The table lists the surface energy, density of states near the Fermi level and work function of 8 films with (010) faces, calculated with PBE in VASP 6.6.1.

| crystal | crystal structure | film | surface energy (J/m²) | DOS within 0.2 eV of the Fermi level (states/eV per atom) | work function (eV) |
|---|---|---|---|---|---|
| ZrTiN2(010) | Pmmn | 8.9 Å | 1.27 | 0.4 | 2.433 |
| NiPdSi2(010) | Pmc2_1 | 11.9 Å | 1.70 | 0.5 | 4.296 |
| WMoSi4(010) | P2_1/m | 9.1 Å | 2.21 | 0.5 | 4.293 |
| Ta2AsP(010) | Imm2 | 8.5 Å | 2.55 | 0.7 | 4.694 |
| TiNb3O8(010) | Cmmm | 6.9 Å | 0.62 | 0.7 | 4.098 |
| CoAuSi2(010) | Pmn2_1 | 5.5 Å | 1.25 | 0.8 | 4.990 |
| NbW(010) | Cmmm | 18.2 Å | 2.63 | 0.8 | 4.611 |
| Ni3RuN(010) | C2/m | 8.9 Å | 2.24 | 1.0 | 4.891 |

Among these crystals, CoAuSi2(010) has the largest work function (4.990 eV) and ZrTiN2(010) the smallest work function (2.433 eV). Density of states near the Fermi level and work function are positively correlated in this set: crystals whose density of states near the Fermi level is higher mostly have a larger work function. One exception concerns TiNb3O8(010) and NiPdSi2(010). The density of states near the Fermi level is higher for TiNb3O8(010) (0.7 states/eV per atom) than for NiPdSi2(010) (0.5 states/eV per atom), whereas the work function is smaller for TiNb3O8(010) (4.098 eV) than for NiPdSi2(010) (4.296 eV).